**Computed formation energy, density and lattice parameter c for a set of crystals of the WC type that contain ruthenium**

This table gives calculated formation energy, density and lattice parameter c for 6 crystals of the WC type that contain ruthenium. The method is PET-OMat-S, and the program is UPET.

```
crystal  formation energy (eV/atom)  density (g/cm³)   c (Å)
AgRu                         0.5660             11.1  4.8099
CuRu                         0.3180             10.5  4.3695
PtRu                         0.1140             16.7  4.4483
RuMo                         0.0741             11.1  4.4368
RhRu                         0.0323             12.2  4.3178
IrRu                        -0.0258             17.2  4.3477
```

There is a tendency for the formation energy to be higher in crystals whose lattice parameter c is larger. The tendency does not hold for PtRu and CuRu. The lattice parameter c of PtRu is larger (4.4483 Å against 4.3695 Å), but its formation energy is lower (0.1140 eV/atom against 0.3180 eV/atom). Of all entries, AgRu shows the highest formation energy and IrRu the lowest formation energy.